A table of crystals with the wurtzite structure and their density, mean nearest-neighbour distance and lattice parameter c

Below are calculated density, mean nearest-neighbour distance and lattice parameter c for 12 crystals with the wurtzite structure. The calculations used SevenNet-l3i5+D3(BJ) and ran in SevenNet. The mean atomic mass is bookkeeping. It follows from the formula of each crystal.

```
crystal  density (g/cm³)  mean atomic mass (u)  mean nearest-neighbour distance (Å)   c (Å)
InSb                 5.6                 118.3                                 2.83  7.5763
GaSb                 5.7                  95.7                                 2.63  7.0653
InAs                 5.5                  94.9                                 2.64  7.0471
InN                  6.8                  64.4                                 2.17  5.7507
BeSe                 4.4                  44.0                                 2.20  5.9229
GaN                  6.0                  41.9                                 1.95  5.2071
CuH                  7.0                  32.3                                 1.70  4.3646
AlP                  2.4                  29.0                                 2.36  6.3143
AlN                  3.3                  20.5                                 1.89  4.9721
SiC                  3.2                  20.0                                 1.88  5.0354
BeO                  3.0                  12.5                                 1.64  4.3718
BN                   3.5                  12.4                                 1.56  4.1998
```

At the top for mean nearest-neighbour distance stands InSb, with 2.83 Å. At the bottom stands BN, with 1.56 Å. The lattice parameter c and the mean nearest-neighbour distance tend to rise together. Where the lattice parameter c is larger, the mean nearest-neighbour distance is usually larger too. The tendency does not hold for GaSb and InAs. With 7.0653 Å against 7.0471 Å, GaSb has the larger lattice parameter c, but with 2.63 Å against 2.64 Å, its mean nearest-neighbour distance is smaller. The mean nearest-neighbour distance climbs steadily in the series BN 1.56 Å, AlN 1.89 Å, GaN 1.95 Å, InN 2.17 Å. Each step replaces one element with the next one down the same group.